Crystals of space group P4/mmm that contain indium, with calculated maximum zone-centre phonon frequency without LO shift, Young's modulus and elastic constant C13

The data cover 9 crystals of space group P4/mmm that contain indium. Their maximum zone-centre phonon frequency without LO shift, Young's modulus and elastic constant C13 were computed in SIESTA at the PBEsol level.

| crystal | max. phonon at Γ, no LO shift (cm⁻¹) | Young's modulus (GPa) | C13 (GPa) |
|---|---|---|---|
| InNi2Cu | 266 | 176.7 | 149.86 |
| ScInN2 | 515 | 297.5 | 121.80 |
| Sc5InN6 | 630 | 360.3 | 109.18 |
| YInN2 | 462 | 266.3 | 97.20 |
| InCuSn2 | 144 | 25.3 | 57.21 |
| GaInS2 | 255 | 73.5 | 39.20 |
| GaInSe2 | 158 | 59.4 | 39.04 |
| Sr5AlIn4 | 181 | 49.9 | 26.06 |
| Li2InPTe | 464 | 50.8 | 6.19 |

As a rule, a higher maximum zone-centre phonon frequency without LO shift comes with a higher Young's modulus. The trend is clear but not strict. Li2InPTe and InNi2Cu form an exception. The maximum zone-centre phonon frequency without LO shift of Li2InPTe is 464 cm⁻¹, against 266 cm⁻¹ for InNi2Cu. The Young's modulus of Li2InPTe is 50.8 GPa, which is lower than the 176.7 GPa of InNi2Cu. A mean maximum zone-centre phonon frequency without LO shift of 536 cm⁻¹ holds for the 3 crystals that contain nitrogen. The remaining crystals give a mean of 245 cm⁻¹. YInN2 and Li2InPTe have nearly the same maximum zone-centre phonon frequency without LO shift, at 462 cm⁻¹ and 464 cm⁻¹. Their values of the Young's modulus differ clearly, at 266.3 GPa and 50.8 GPa. The highest maximum zone-centre phonon frequency without LO shift in the table belongs to Sc5InN6, at 630 cm⁻¹. The lowest belongs to InCuSn2, at 144 cm⁻¹.